For 12 crystals that contain barium, the elastic constant C12, elastic constant C13 and maximum zone-centre phonon frequency without LO shift were calculated with PET-MAD-S 1.6, using UPET 0.3.1, and are collected in the following table.

| crystal | structure | C12 (GPa) | C13 (GPa) | max. phonon at Γ, no LO shift (cm⁻¹) |
|---|---|---|---|---|
| BaHfBiAs | R3m | 23.6 | 38.23 | 164 |
| BaHfGeCl | R3m | 45.6 | 34.02 | 193 |
| Ba2CaWSe6 | I4/m | 38.6 | 37.68 | 256 |
| BaAlGa | P-6m2 | 19.7 | 24.38 | 263 |
| BaZn2AsP | P4mm | 17.7 | 31.11 | 300 |
| BaSrF4 | P4/mmm | 42.1 | 45.28 | 339 |
| Ba2ZrHfS6 | P-3m1 | 28.9 | 13.67 | 359 |
| BaSrLi2Cl6 | P4/mmm | 29.4 | 27.58 | 372 |
| BaGaAgF6 | P312 | 69.3 | 42.43 | 530 |
| BaGaCuF6 | P312 | 66.0 | 46.52 | 531 |
| BaNaGaF6 | P312 | 41.9 | 39.20 | 531 |
| Ba2MgF6 | P-3m1 | 73.1 | 47.67 | 573 |

- The highest elastic constant C13 in the table is found for Ba2MgF6 (47.67 GPa), and the lowest for Ba2ZrHfS6 (13.67 GPa).
- Where the elastic constant C13 is higher, the elastic constant C12 is mostly higher too.
- An exception is seen with BaZn2AsP and Ba2ZrHfS6: BaZn2AsP has the higher elastic constant C13 (31.11 GPa against 13.67 GPa), yet its elastic constant C12 (17.7 GPa) is lower than that of Ba2ZrHfS6 (28.9 GPa).
- The 5 crystals that contain fluorine have a mean elastic constant C13 of 44.22 GPa, and the others one of 29.52 GPa.